Computed surface energy and mean nearest-neighbour distance for a set of films with (100) faces

For each of the 10 films with (100) faces below, the surface energy and mean nearest-neighbour distance were calculated with SevenNet-l3i5+D3(BJ), using SevenNet 0.13.0.

\begin{tabular}{lrrrr}
\hline
crystal & crystal structure & film & surface energy (J/m²) & mean nearest-neighbour distance (Å) \\
\hline
Cd3Br4F2(100) & I4/mmm & 16.2 Å & 0.170 & 2.44 \\
RbTlO(100) & P4/nmm & 12.7 Å & 0.221 & 2.37 \\
Ca2As(100) & I4/mmm & 6.9 Å & 0.635 & 2.98 \\
In3As2P(100) & C2 & 18.9 Å & 0.719 & 2.59 \\
LaCuSeO(100) & P4/nmm & 8.0 Å & 1.002 & 2.34 \\
BaTa2O6(100) & Pbam & 6.1 Å & 1.013 & 2.00 \\
ZrTiO4(100) & C2 & 9.7 Å & 1.080 & 1.90 \\
HfO2(100) & Pca2\_1 & 5.3 Å & 1.421 & 1.99 \\
ZrO2(100) & Pca2\_1 & 7.9 Å & 1.451 & 2.04 \\
ZrHfO4(100) & P2\_1 & 15.1 Å & 1.866 & 2.06 \\
\hline
\end{tabular}

Ca2As(100) has the largest mean nearest-neighbour distance in the table, at 2.98 Å, while ZrTiO4(100) has the smallest, at 1.90 Å. Crystals with a higher surface energy generally have a smaller mean nearest-neighbour distance, though not without exception. ZrHfO4(100) does not follow this pattern: its surface energy is higher than that of ZrTiO4(100) (1.866 J/m² against 1.080 J/m²), yet its mean nearest-neighbour distance is larger (2.06 Å against 1.90 Å). Likewise, Ca2As(100) has a higher surface energy than Cd3Br4F2(100) (0.635 J/m² and 0.170 J/m² respectively), although its mean nearest-neighbour distance, 2.98 Å, is larger than the 2.44 Å found for Cd3Br4F2(100).